CP2K 2026.2 calculations with LDA supplied the lattice parameter b and mean nearest-neighbour distance of the 9 crystals of space group Pm that contain nitrogen tabulated below. Only the formula is needed for the mean atomic mass, which is therefore not a result of the calculations.

\begin{tabular}{lrrr}
\hline
crystal & b (Å) & mean nearest-neighbour distance (Å) & mean atomic mass (u) \\
\hline
Si5SnN8 & 2.969 & 1.74 & 27 \\
MgZn2Al2Si3N8 & 3.028 & 1.79 & 25 \\
MgGaInSnN4 & 3.336 & 2.01 & 48 \\
Al3B5N8 & 2.648 & 1.52 & 15 \\
GaAl3N4 & 3.101 & 1.88 & 26 \\
YAlGa3In3N8 & 3.349 & 1.99 & 49 \\
MgScGaSnN4 & 3.339 & 2.00 & 39 \\
GaInAsN & 3.616 & 2.17 & 68 \\
GaInSb2N4 & 3.376 & 2.00 & 61 \\
\hline
\end{tabular}

In most cases, a crystal whose mean nearest-neighbour distance is larger also has a larger lattice parameter b. Compared with YAlGa3In3N8, MgGaInSnN4 has a larger mean nearest-neighbour distance, 2.01 Å against 1.99 Å. Even so, its lattice parameter b of 3.336 Å is smaller than that of YAlGa3In3N8, 3.349 Å. In this set the mean nearest-neighbour distance is largest for GaInAsN (2.17 Å) and smallest for Al3B5N8 (1.52 Å).